Here the transverse speed of sound and formation energy of 8 crystals of three elements are shown. Each value was calculated in GPAW, with PBEsol as the method.

| crystal | transverse speed of sound (km/s) | formation energy (eV/atom) |
|---|---|---|
| SrPbF4 (R-3m) | 2.135 | −3.1321 |
| CaHgF4 (P4/mmm) | 2.115 | −2.6950 |
| HfWO5 (Pmma) | 3.216 | −2.6524 |
| Lu2CdS4 (spinel) | 2.024 | −1.6716 |
| Al2RhRu (Heusler) | 3.907 | −0.8858 |
| LiInGe (half-Heusler) | 2.665 | −0.2604 |
| MgAgBi (half-Heusler) | 1.543 | −0.1600 |
| NaMnH3 (cubic perovskite) | 3.614 | 0.0660 |

From these values, no clear connection between transverse speed of sound and formation energy can be drawn. The highest formation energy in the table is found for NaMnH3 (0.0660 eV/atom), and the lowest formation energy for SrPbF4 (−3.1321 eV/atom).